### Calculated surface energy and mean nearest-neighbour distance of films that contain nitrogen

Below are the surface energy and mean nearest-neighbour distance of 8 films that contain nitrogen. They were calculated with SevenNet-l3i5. The program was SevenNet.

\begin{tabular}{lrrrr}
\hline
crystal & crystal structure & film & surface energy (J/m²) & mean nearest-neighbour distance (Å) \\
\hline
Na2LiN3O6(010) & Imm2 & 5.1 Å & 0.23 & 1.53 \\
Al2InN3(110) & Cmc2\_1 & 14.7 Å & 1.67 & 1.92 \\
WMoN(110) & I4\_1md & 6.0 Å & 2.46 & 2.00 \\
TaNO(100) & P2\_1/c & 14.7 Å & 1.24 & 2.02 \\
Sb3N5(001) & Cmcm & 10.4 Å & 1.33 & 2.06 \\
MoN(11-20) & WC type & 7.2 Å & 1.71 & 2.12 \\
Ta3CN2(010) & Cm & 7.4 Å & 2.60 & 2.14 \\
TaNbN2(100) & Imm2 & 7.4 Å & 2.66 & 2.15 \\
\hline
\end{tabular}

TaNbN2(100) has the largest mean nearest-neighbour distance in the table, at 2.15 Å. Na2LiN3O6(010) has the smallest, at 1.53 Å. The table shows a tendency. The mean nearest-neighbour distance mostly grows with the surface energy. Al2InN3(110) and TaNO(100) go against this tendency. The surface energy of Al2InN3(110) is higher, at 1.67 J/m² against 1.24 J/m². Yet its mean nearest-neighbour distance is smaller, at 1.92 Å against 2.02 Å.